The density, formation energy and minimum optical phonon frequency of crystals that contain nitrogen

Here we turn to 9 crystals that contain nitrogen. Their density, formation energy and minimum optical phonon frequency, as calculated with PET-OMAD-S in UPET, are listed in the table that follows.

\begin{tabular}{lrrrr}
\hline
crystal & structure & density (g/cm³) & formation energy (eV/atom) & min. optical phonon at Γ (cm⁻¹) \\
\hline
Mg4HfN4 & P-43m & 4.7 & -0.8374 & 196.06 \\
Sc5PN4 & C2/m & 4.1 & -1.8454 & 134.54 \\
Ge3Sn3N8 & Pm & 5.7 & 0.0502 & -54.34 \\
AlTlPN & R3m & 6.7 & -0.1895 & -93.57 \\
GaInSb2N4 & I-4 & 6.4 & 0.3788 & -224.42 \\
Zr2HfN3 & Cm & 9.6 & -1.9310 & 125.58 \\
YIn4N5 & Immm & 7.9 & -0.2519 & 99.02 \\
NbW3CN3 & Cm & 11.9 & -0.1714 & 52.39 \\
LiMgN & Pnma & 2.4 & -0.7154 & 153.03 \\
\hline
\end{tabular}

In most cases, a crystal with a higher formation energy has a lower minimum optical phonon frequency, though this should be read as a tendency rather than a strict rule. Looking closely, Mg4HfN4 and Zr2HfN3 do not fit the pattern. The formation energy is −0.8374 eV/atom for Mg4HfN4 and −1.9310 eV/atom for Zr2HfN3, while the minimum optical phonon frequency is 196.06 cm⁻¹ for Mg4HfN4 and 125.58 cm⁻¹ for Zr2HfN3, so the minimum optical phonon frequency of Mg4HfN4 is higher. Of the crystals in the table, Mg4HfN4 has the highest minimum optical phonon frequency, 196.06 cm⁻¹, and GaInSb2N4 the lowest, −224.42 cm⁻¹. A negative phonon frequency in this table is the conventional way of writing an imaginary one, so its presence indicates that the structure, as given, is not stable. We should keep in mind that such calculations say nothing about whether every one of these crystals can be made. Some of them are known only on paper.